The table below lists the effective hole mass and density of 8 crystals that contain sulfur, calculated with r2SCAN+rVV10 in VASP.

\begin{tabular}{lrr}
\hline
crystal & hole mass (mₑ) & density (g/cm³) \\
\hline
Na2Se2S (Cmc2\_1) & 1.26 & 3.4 \\
GeSnS2 (P4mm) & 0.30 & 4.6 \\
Sn4Te3S (Cmc2\_1) & 0.44 & 6.0 \\
W2Se3S (Cm) & 0.81 & 8.8 \\
Sn4Te2SeS (Pm) & 0.19 & 6.0 \\
Mo4Te4Se3S (Pm) & 1.10 & 7.1 \\
Ge4TeSeS2 (Pm) & 0.36 & 4.9 \\
Ge4Se3S (Cc) & 1.33 & 5.1 \\
\hline
\end{tabular}

For these crystals, knowing the effective hole mass tells us little about the density, since the two are not clearly related here.